### Films with (010) faces that contain arsenic compared by ionisation energy, band gap and electron affinity

We calculated the ionisation energy, band gap and electron affinity of 9 films with (010) faces that contain arsenic with HSE06@PBE. The calculations used GPAW. The table gives the results. The crystal structures were relaxed with PBEsol beforehand.

```
crystal	crystal structure	film	ionisation energy (eV)	band gap (eV)	electron affinity (eV)
Ga5As3P2(010)	Cm	5.9 Å	5.5	0.833	4.671
AlGa3As2P2(010)	Cm	5.9 Å	5.7	0.907	4.762
AlIn2As3(010)	Imm2	6.3 Å	5.3	0.991	4.337
GaAlAs2(010)	Cm	10.1 Å	5.5	1.359	4.152
Ga3InAs2P2(010)	Cm	10.0 Å	5.5	1.491	3.983
Ga2AsP(010)	Cm	5.9 Å	5.9	1.571	4.296
Ga2AsN(010)	Cm	10.7 Å	5.7	2.071	3.650
Al2GaIn2As5(010)	Cm	4.1 Å	5.7	2.323	3.384
AlInAsP(010)	Cc	4.1 Å	6.0	2.559	3.394
```

The electron affinity is largest for AlGa3As2P2(010), at 4.762 eV, and smallest for Al2GaIn2As5(010), at 3.384 eV. In most cases, a larger electron affinity goes with a smaller band gap. An exception is AlGa3As2P2(010). Its electron affinity of 4.762 eV is larger than the 4.671 eV of Ga5As3P2(010). Its band gap of 0.907 eV is larger than the 0.833 eV of Ga5As3P2(010). On average, the electron affinity is 3.774 eV for the 4 crystals that contain indium. For the rest, it is 4.306 eV.